The table lists 13 nitrogen vacancies with their maximum gap near the Fermi level, maximum shift of a host atom and outward shift of the neighbours, calculated with PBE in Quantum ESPRESSO 7.5.

```
crystal    crystal structure                                                              defect  max. gap near the Fermi level (eV)  max. shift of a host atom (Å)  mean outward shift of neighbours (Å)
AlIn5N6                 P3m1                           N vacancy (site 1 of 6), cell of 35 atoms                                 0.3                            0.4                                  0.17
CdSiN2                   R3m                           N vacancy (4-fold site), cell of 27 atoms                                 0.3                            0.3                                  0.02
Sc4InN5                 C2/m                 N vacancy (next to 2 In and 4 Sc), cell of 29 atoms                                 0.5                            0.1                                  0.05
ScInN2                  R-3m                                         N vacancy, cell of 27 atoms                                 1.5                            0.1                                  0.02
YSc2In2N5                R3m                          N vacancy (next to 6 Sc), cell of 29 atoms                                 0.6                            0.1                                  0.12
BN                     I-4m2  N vacancy, −2% biaxial strain in the (001) plane, cell of 31 atoms                                 2.8                            0.1                                  0.00
Sc7InN8                 Cmmm                           N vacancy (site 4 of 4), cell of 31 atoms                                 0.5                            0.1                                  0.08
YSc2N3                  C2/m                  N vacancy (next to 5 Sc and 1 Y), cell of 23 atoms                                 0.3                            0.1                                  0.08
Ge2SiN4               P2_1/m                           N vacancy (site 3 of 4), cell of 27 atoms                                 0.7                            0.1                                 −0.08
Si3Ge3N8                 P-6                          N vacancy (next to 3 Si), cell of 27 atoms                                 2.0                            0.1                                 −0.07
GaAlN2                  P3m1                 N vacancy (next to 3 Al and 1 Ga), cell of 35 atoms                                 2.5                            0.1                                 −0.01
YScAlN3                 P3m1                  N vacancy (next to 3 Sc and 3 Y), cell of 23 atoms                                 0.4                            0.1                                  0.05
Sc3AlN4                Pm-3m                          N vacancy (next to 6 Sc), cell of 31 atoms                                 0.6                            0.1                                  0.06
```

The outward shift of the neighbours and the maximum gap near the Fermi level tend to move in opposite directions. An exception is the N vacancy in YSc2In2N5: its outward shift of the neighbours is larger than that of the N vacancy in CdSiN2 (0.12 Å against 0.02 Å), yet its maximum gap near the Fermi level is larger (0.6 eV against 0.3 eV). Averaged over the 7 crystals that contain scandium, the maximum gap near the Fermi level is 0.6 eV. Over the remaining crystals it is 1.4 eV.